Calculations with PBE in VASP give the density and volume per atom of the 14 crystals of three elements listed in the table below. One column stands apart: the mean atomic mass is fixed by the formula and is not a result of the calculations.

```
crystal	structure	density (g/cm³)	volume per atom (Å³)	mean atomic mass (u)
KSr3Mg	P6/mmm	1.5	72.9	65.25
LaTlCl4	P-1	4.2	31.8	80.85
HoTeI	P-6m2	7.5	31.2	139.81
InCd3O	P4mm	5.5	28.2	93.61
Ti2PtTe3	P6/mmm	6.9	27.1	112.27
Sb2P3H	P4/mmm	3.5	26.4	56.24
VAgCl3	P6_3/mmc	3.9	22.8	53.03
Sc3SiF	P6_3/mmc	3.6	16.6	36.39
Al2GaN3	P-62m	3.0	15.5	27.62
GeBP2	P6_3/mmc	4.5	13.5	36.35
CaRu2O5	P4/mmm	5.0	13.3	40.28
TbHgB4	Pmmm	9.4	11.9	67.13
ScAl3N4	Cmc2_1	3.3	11.5	22.74
Be4CN	Cmmm	2.3	7.4	10.34
```

The volume per atom tends to follow the mean atomic mass. Crystals whose mean atomic mass is higher mostly show a larger volume per atom, though not in every case. Compare Ti2PtTe3 with KSr3Mg. The mean atomic mass is 112.27 u for Ti2PtTe3 and 65.25 u for KSr3Mg, so that of Ti2PtTe3 is higher. Even so, the volume per atom of Ti2PtTe3, 27.1 Å³, is smaller than that of KSr3Mg, 72.9 Å³. Averaged over the 3 crystals that contain nitrogen, the volume per atom comes to 11.5 Å³, compared with 26.9 Å³ for the rest. Of all the crystals in the table, KSr3Mg has the largest volume per atom, 72.9 Å³, and Be4CN the smallest, 7.4 Å³.